We calculate the density, mean nearest-neighbour distance and band gap of 7 crystals of the CsCl type that contain rubidium. We use PBEsol and run the calculations in GPAW. The table below shows the results. Mean atomic mass is a property of the formula. It is not an output of the calculations.

```
crystal  density (g/cm³)  mean nearest-neighbour distance (Å)  band gap (eV)  mean atomic mass (u)
RbW                9.385                                 3.14           0.00                   135
RbCl               3.440                                 3.36           4.97                    60
RbAu               7.169                                 3.49           0.00                   141
RbBr               4.066                                 3.53           4.04                    83
RbI                4.278                                 3.77           3.43                   106
RbNa               1.538                                 4.24           0.00                    54
CsRb               1.897                                 4.99           0.00                   109
```

The mean nearest-neighbour distance and the density tend to move in opposite directions. A larger mean nearest-neighbour distance usually goes with a lower density. RbCl has a mean nearest-neighbour distance of 3.36 Å and a density of 3.440 g/cm³. RbI has a larger mean nearest-neighbour distance, 3.77 Å. Its density, 4.278 g/cm³, is nonetheless higher. This pair goes against the trend. RbW shows the smallest mean nearest-neighbour distance, 3.14 Å. CsRb shows the largest, 4.99 Å. Replace one element by the next one down its group: RbCl 3.36 Å, RbBr 3.53 Å, RbI 3.77 Å. The mean nearest-neighbour distance increases at each step.